The table below lists the volume per atom and density of 11 crystals of two elements, which I calculated with r2SCAN+rVV10 in VASP 6.6.1. I have included the mean atomic mass, but it was not calculated in the same sense as the other columns. It comes from the formula alone.

```
crystal	structure	volume per atom (Å³)	mean atomic mass (u)	density (g/cm³)
NaBi2	cubic Laves	34.0	147.0	7.188
Cu2Ag	I4/mmm	13.3	78.3	9.778
NbAs2	I4/mmm	16.6	80.9	8.089
SrTe	rock salt	37.2	107.6	4.799
Hg2O	Pn-3m	22.9	139.1	10.074
PbSb	P4/mmm	30.9	164.5	8.828
SnPb	P4/mmm	30.5	163.0	8.884
ZnTe	R-3m	28.0	96.5	5.730
WS2	Pa-3	17.0	82.7	8.075
Se2C	P4_2/mnm	30.0	56.7	3.140
ScN	zinc blende	14.5	29.5	3.381
```

Where the mean atomic mass is higher, the volume per atom is mostly larger as well. Compare SnPb and SrTe. The mean atomic mass is 163.0 u for SnPb and 107.6 u for SrTe, the volume per atom 30.5 Å³ and 37.2 Å³. Here the crystal with the higher mean atomic mass has the smaller volume per atom, contrary to the trend. Of the crystals in the table, SrTe has the largest volume per atom (37.2 Å³) and Cu2Ag the smallest (13.3 Å³).